We calculate the maximum atomic spin moment and maximum gap near the Fermi level of 6 point defects in crystals that contain oxygen with r2SCAN in the unnamed code, and the following table reports the results.

| crystal | crystal structure | defect | max. spin moment of an atom (μB) | max. gap near the Fermi level (eV) |
|---|---|---|---|---|
| MgO | rock salt | 6.25% Nb | 1.69 | 4.01 |
| Tl2O | – | 11.1% N, sheet | 0.64 | 0.68 |
| BiVO4 | I4_1/amd | 25% W | 0.34 | 2.69 |
| Li2O | Pnma | 6.25% P | 0.40 | 4.09 |
| In2O3 | R-3c | 3.57% Li | 0.21 | 1.76 |
| Mg2SiO4 | Cmc2_1 | B-doped, cell of 42 atoms | 0.60 | 4.08 |

The data reveal no systematic link between the maximum atomic spin moment and the maximum gap near the Fermi level.